The table below lists the mean nearest-neighbour distance and elastic constant C12 of 12 crystals that contain nickel, all calculated with PBE in SIESTA 5.4.2.

```
crystal         structure  mean nearest-neighbour distance (Å)  C12 (GPa)
KNiF3    cubic perovskite                                 2.20         42
ZrNiSn       half-Heusler                                 2.66         70
Cd3Ni          Cu3Au type                                 2.92         89
HfNiGe       half-Heusler                                 2.54        112
VNiSi        half-Heusler                                 2.37        124
Ni2CuSn             P-6m2                                 2.44        126
NiO                  R-3m                                 2.10        126
VNiF                  R3m                                 2.19        139
NbNiSi       half-Heusler                                 2.46        140
TaNiSi       half-Heusler                                 2.46        147
FeNi3          Cu3Au type                                 2.50        148
Ni3Pt          Cu3Au type                                 2.58        159
```

Among the entries, Ni3Pt has the highest elastic constant C12 at 159 GPa, while KNiF3 has the lowest, at 42 GPa. Within this set, knowing the mean nearest-neighbour distance of a crystal says little about its elastic constant C12. In the series VNiSi 124 GPa, NbNiSi 140 GPa, TaNiSi 147 GPa, each step down the group brings an increase in the elastic constant C12.